## Calculated densities of states near the Fermi level for crystals that contain cobalt

Using PBE in GPAW 26.7.0, we calculated the densities of states near the Fermi level of 9 crystals that contain cobalt, which the table below summarizes. All structures used here were relaxed beforehand with LDA. No calculation enters the mean atomic mass, which is fixed by the chemical formula.

```json
[
  {"crystal": "Fe5Co3Pt2 (P4/mmm)", "mean atomic mass (u)": 84.62, "DOS within 0.2 eV of the Fermi level (states/eV per atom)": 0.74},
  {"crystal": "Co2NiCu (Cm)", "mean atomic mass (u)": 60.03, "DOS within 0.2 eV of the Fermi level (states/eV per atom)": 1.08},
  {"crystal": "NbVCo6 (P4/mmm)", "mean atomic mass (u)": 62.18, "DOS within 0.2 eV of the Fermi level (states/eV per atom)": 0.85},
  {"crystal": "CoRu2 (C2/c)", "mean atomic mass (u)": 87.02, "DOS within 0.2 eV of the Fermi level (states/eV per atom)": 1.05},
  {"crystal": "TaNbCo6 (P4/mmm)", "mean atomic mass (u)": 78.43, "DOS within 0.2 eV of the Fermi level (states/eV per atom)": 0.87},
  {"crystal": "Cs2CoAsI (Ima2)", "mean atomic mass (u)": 105.32, "DOS within 0.2 eV of the Fermi level (states/eV per atom)": 0.63},
  {"crystal": "AlCoTeSe (P3m1)", "mean atomic mass (u)": 73.12, "DOS within 0.2 eV of the Fermi level (states/eV per atom)": 0.63},
  {"crystal": "CoNiSiGe (Pmn2_1)", "mean atomic mass (u)": 54.59, "DOS within 0.2 eV of the Fermi level (states/eV per atom)": 0.35},
  {"crystal": "LuCoTeSe (P3m1)", "mean atomic mass (u)": 110.12, "DOS within 0.2 eV of the Fermi level (states/eV per atom)": 0.70}
]
```

In this table, the mean atomic mass and the density of states near the Fermi level vary largely independently of each other. Values of the density of states near the Fermi level lie between 0.35 states/eV per atom, for CoNiSiGe, and 1.08 states/eV per atom, for Co2NiCu.

Calculations of this kind do not show whether all of these crystals can be made, and some exist only on paper.